Electron affinity, ionisation energy and minimum direct gap for a set of films that contain potassium

With HSE06 in VASP, the electron affinity, ionisation energy and minimum direct gap were calculated for 13 films that contain potassium. The table collects the results. All structures were first relaxed with PBE, and these relaxed structures were used here.

```
crystal         crystal structure                     film  electron affinity (eV)  ionisation energy (eV)  minimum direct gap (eV)
KF(001)                         –    8 Å, K at the surface                     0.9                   7.514                      6.7
K2HCl(11-20)                 R-3m                    8.6 Å                     1.0                   4.725                      3.8
K2SiF6(110)                     –   12 Å, F at the surface                     1.3                  10.020                      8.7
KCl(110)                rock salt                    6.8 Å                     1.3                   6.604                      5.3
KCaCO3F(11-20)              P-6m2                   12.9 Å                     1.5                   7.017                      5.5
KNa2F3(001)                     –   8 Å, Na at the surface                     1.5                   8.160                      6.7
K6BrCl5(110)                 P2/m                   11.8 Å                     1.7                   6.245                      4.5
KYS2(11-20)                  R-3m                    8.1 Å                     1.8                   5.337                      3.5
K4ZnP2(11-20)                R-3m                   11.3 Å                     1.9                   2.983                      1.1
K2SiBrF5(110)                   –  12 Å, Br at the surface                     2.1                   4.833                      2.8
K4BeAsP(11-20)                R3m                    8.5 Å                     2.2                   2.945                      0.7
RbKAu2(110)               Heusler                    8.7 Å                     2.7                   3.684                      1.2
KScBr4(010)                  Cmmm                   21.2 Å                     3.8                   7.587                      3.8
```

A larger minimum direct gap usually comes with a smaller electron affinity in this table, with some exceptions. One exception is KScBr4(010): its minimum direct gap is larger than that of K4ZnP2(11-20) (3.8 eV against 1.1 eV), yet its electron affinity is larger, at 3.8 eV against 1.9 eV. For the crystals that contain bromine, 3 in number, the mean electron affinity is 2.5 eV. The rest come to 1.6 eV. The largest electron affinity in the table belongs to KScBr4(010), at 3.8 eV, and the smallest to KF(001), at 0.9 eV.